Calculated elastic constant C44 and lattice parameter c of crystals of space group P6/mmm

Calculations with PBE in Quantum ESPRESSO gave the elastic constant C44 and lattice parameter c of 6 crystals of space group P6/mmm, which are listed here. The column of mean atomic mass follows from composition alone.

```
crystal,C44 (GPa),c (Å),mean atomic mass (u)
MgB2,71.50,3.5185,15.31
TiB2,258.68,3.2249,23.16
Li3N,17.84,3.8666,8.71
Li3P,2.98,4.7523,12.95
Li3As,2.09,4.9130,23.94
WO3,58.88,3.8340,57.96
```

Of the crystals listed, TiB2 has the highest elastic constant C44 (258.68 GPa) and Li3As the lowest elastic constant C44 (2.09 GPa). Arranging the table by ascending elastic constant C44 arranges it by descending lattice parameter c, with no crystal out of place. Down one group of the periodic table, the series Li3N 17.84 GPa, Li3P 2.98 GPa, Li3As 2.09 GPa shows an elastic constant C44 that falls step by step.